# Computed formation energy and mean nearest-neighbour distance across crystals that contain tin

For 10 crystals that contain tin, we calculated the formation energy and mean nearest-neighbour distance with PBE as implemented in GPAW. The mean atomic mass follows from the formula alone and does not come from the calculations.

| crystal | structure | formation energy (eV/atom) | mean nearest-neighbour distance (Å) | mean atomic mass (u) |
|---|---|---|---|---|
| SnBi2Te2S2 | I-4m2 | -0.13 | 2.9365 | 122.3 |
| SnPbSeS | P4/mmm | -0.48 | 3.0107 | 109.2 |
| Cs2SnICl5 | I4mm | -1.49 | 2.8307 | 76.5 |
| Ge13Sn | Cm | 0.02 | 2.5061 | 75.9 |
| SiSn2C | R3m | 0.56 | 2.1720 | 69.4 |
| Ge4Sn3C3 | Cm | 0.61 | 2.2069 | 68.3 |
| SrSn2PbO6 | Amm2 | -1.78 | 2.1544 | 62.8 |
| VSiSnC | Pmm2 | 0.62 | 2.1180 | 52.4 |
| Ge5SnN8 | Pm | 0.10 | 1.8732 | 42.4 |
| Ca2TiSnO6 | Pmm2 | -2.58 | 2.0265 | 34.3 |

In most cases, the crystals with the larger mean nearest-neighbour distance also have the higher mean atomic mass. SnPbSeS and SnBi2Te2S2 run against this tendency. SnPbSeS has the larger mean nearest-neighbour distance of the two (3.0107 Å against 2.9365 Å), yet its mean atomic mass is lower (109.2 u against 122.3 u). SnPbSeS shows the largest mean nearest-neighbour distance, 3.0107 Å. At the other end, Ge5SnN8 has the smallest mean nearest-neighbour distance, 1.8732 Å. The calculations say nothing about whether each of these crystals can be made. Several exist only on paper.